**Crystals of four elements: minimum direct gap and density**

The following values of minimum direct gap and density were obtained by calculation for 16 crystals of four elements. All calculations used r2SCAN+D3(BJ)-ATM as implemented in the unnamed plane-wave code.

| crystal | minimum direct gap (eV) | density (g/cm³) |
|---|---|---|
| K2NaAlF6 (Fm-3m) | 8.28 | 3.081 |
| Hf2SiGeO8 (I-4m2) | 5.72 | 7.268 |
| Sc2SiGeO7 (Cm) | 5.22 | 3.840 |
| Ga2SiGeO7 (Cm) | 3.63 | 4.865 |
| NaMgGaO3 (C2/c) | 3.13 | 3.996 |
| BaZnSO (Cmcm) | 3.02 | 5.400 |
| ScAlGa4N6 (Cm) | 2.88 | 5.182 |
| Ba2ZrTiO6 (P4/mmm) | 2.80 | 6.180 |
| AlGaCu2O4 (P-3m1) | 2.69 | 5.791 |
| ZnAlPS (R3m) | 2.64 | 3.254 |
| HfSi2GeO8 (Pm) | 2.54 | 6.503 |
| HfSn2Se3S3 (P3m1) | 1.58 | 5.621 |
| Mg2Zn2CdO5 (Imm2) | 1.34 | 4.932 |
| Na2LiCuSe2 (P-6m2) | 0.83 | 3.926 |
| Mg2VGaP4 (I-4) | 0.75 | 2.794 |
| ZnAg2SnS4 (I-42m) | 0.69 | 4.845 |

The minimum direct gap does not follow the density in any evident way here. The density ranges from 2.794 g/cm³ for Mg2VGaP4 to 7.268 g/cm³ for Hf2SiGeO8.